For 13 crystals that contain gallium, the table gives the band gap and formation energy as calculated with r2SCAN+D3(BJ) in GPAW. Only the mean atomic mass is taken directly from the formula.

```
crystal             mean atomic mass (u)  band gap (eV)  formation energy (eV/atom)
GaSe (R3m)                          74.3           1.45                       -0.69
Ga2Se2S3 (C2/m)                     56.2           1.36                       -0.50
Ga7InSe7S (P3m1)                    74.2           1.36                       -0.69
Ga8Te3Se3S2 (Pm)                    77.6           1.11                       -0.59
Ga8Te4Se3S (P3m1)                   83.6           0.56                       -0.53
GaBPN (P-6m2)                       31.4           0.55                       -0.10
GaTlTeSe (P6_3mc)                  120.2           0.00                       -0.31
GaSe (zinc blende)                  74.3           0.00                       -0.20
GaSe (NiAs type)                    74.3           0.00                       -0.41
GaSe (rock salt)                    74.3           0.00                       -0.44
Ga6Te7Se2 (C2/m)                    98.0           0.00                       -0.30
GaAuS2 (P3m1)                       82.7           0.00                       -0.17
GaInTeSe2 (P3m1)                    94.0           0.00                       -0.46
```

On the whole, the band gap falls as the formation energy rises, though not in every case. A counterexample is GaBPN, whose formation energy of -0.10 eV/atom is higher than the -0.31 eV/atom of GaTlTeSe, while its band gap, 0.55 eV, is larger than the 0.00 eV found for GaTlTeSe.